# Notes on density of states near the Fermi level, distance to the site's neighbours and change in volume per atom in point defects in crystals that contain hafnium

For each of 17 point defects in crystals that contain hafnium, the density of states near the Fermi level, distance to the site's neighbours and change in volume per atom were calculated with PBEsol, using VASP, and are entered in the table.

```
crystal     crystal structure                                                defect  DOS within 0.4 eV of the Fermi level (states/eV per atom)  mean distance to neighbours (Å)  change in volume (%)
Hf2Ti2C3N                 R3m                                               16.7% B                                                        0.2                           2.3091                 1.363
Zr3HfCN3                 I4mm                                               16.7% O                                                        0.3                           2.3523                 0.160
HfNb5N6                 P-6m2                                               16.7% O                                                        0.3                           2.2670                 0.629
Hf4Nb2CN5               P-3m1                                                 20% O                                                        0.3                           2.2742                 0.245
ZrHf3N4                 Pm-3m                             S-doped, cell of 32 atoms                                                        0.3                           2.4394                 3.033
Ba2HfRuO6              P4/mmm                                               8.33% F                                                        0.3                           2.1785                 1.755
ZrHf4N5                I4/mmm                                                 10% O                                                        0.3                           2.2720                -0.085
Hf2InC               P6_3/mmc                                                25% Ta                                                        0.3                           2.2015                -3.328
Zr2HfN3                  Immm                                               16.7% O                                                        0.3                           2.3327                 0.185
HfTiSi2                Pmn2_1                                              12.5% Zr                                                        0.3                           2.6826                 1.228
HfWCN                    P3m1                                               11.1% S                                                        0.4                           2.3739                 2.483
HfTi3N4                  Pmmm                                               6.25% P                                                        0.4                           2.3362                 3.823
HfTi2TaSi8                 Pm                             V-doped, cell of 24 atoms                                                        0.4                           2.6460                -0.903
Hf2Ti2VN5                I4mm                                                 10% C                                                        0.5                           2.1732                 0.716
Hf4Co7Ge6               Im-3m                            Zn-doped, cell of 34 atoms                                                        0.5                           2.5595                 1.941
HfTiC                    Cmmm                            Zr-doped, cell of 24 atoms                                                        0.6                           2.2452                 1.809
Hf                       Cmcm  6.25% Zr, +0.75% biaxial strain in the (10-10) plane                                                        0.9                           3.1414                 0.020
```

No clear trend links the density of states near the Fermi level to the distance to the site's neighbours here.